Comparison of crystals of space group Cm that contain phosphorus by density and band gap

We calculated the density and band gap for 7 crystals of space group Cm that contain phosphorus using PBEsol in the unnamed plane-wave code, and the results are gathered in the table.

```
crystal,density (g/cm³),band gap (eV)
AlGa3SbAs2P,4.8,0.392
W2PN3,11.2,0.624
GaInB6P4N4,3.9,0.000
Al2GaAs2P,3.8,1.313
Ge2SnPbAs2P2,6.7,0.000
GePbAsP,7.4,0.000
In6Sb2As3P,6.8,0.000
```

Within this table, the density and the band gap look unrelated. At 11.2 g/cm³, W2PN3 tops the table in density, while Al2GaAs2P sits at the bottom with 3.8 g/cm³. For the 3 entries that contain gallium, the density averages 4.2 g/cm³. For all other entries the average is 8.0 g/cm³.